# Lattice parameter a, bulk modulus and longitudinal speed of sound of crystals of space group Pm that contain phosphorus

Listed here are 7 crystals of space group Pm that contain phosphorus together with their lattice parameter a, bulk modulus and longitudinal speed of sound, each value having been calculated at the PBE level in the unnamed plane-wave code.

| crystal | a (Å) | bulk modulus (GPa) | longitudinal speed of sound (km/s) |
|---|---|---|---|
| Zr2As3PS12 | 7.146 | 15.09 | 3.084 |
| ZrAsPS6 | 7.144 | 16.92 | 3.327 |
| Zr2AsP3S12 | 6.911 | 18.94 | 3.579 |
| Ga4Sb2AsP | 6.872 | 53.97 | 4.455 |
| Al3In3SbAs2P3 | 5.849 | 58.53 | 4.887 |
| AlGa2As2P | 6.931 | 68.07 | 5.449 |
| Al4SbAsP2 | 7.020 | 67.47 | 6.106 |

- The extremes of the longitudinal speed of sound in this set are Al4SbAsP2, at 6.106 km/s, and Zr2As3PS12, at 3.084 km/s, the former being the highest and the latter the lowest.
- As a rule, those crystals whose bulk modulus is higher also have a longitudinal speed of sound that is higher.
- Not every crystal fits. AlGa2As2P has a higher bulk modulus than Al4SbAsP2 (68.07 GPa against 67.47 GPa), but a lower longitudinal speed of sound (5.449 km/s against 6.106 km/s).
- The 3 crystals that contain sulfur have a mean longitudinal speed of sound of 3.330 km/s, compared with 5.224 km/s for the others.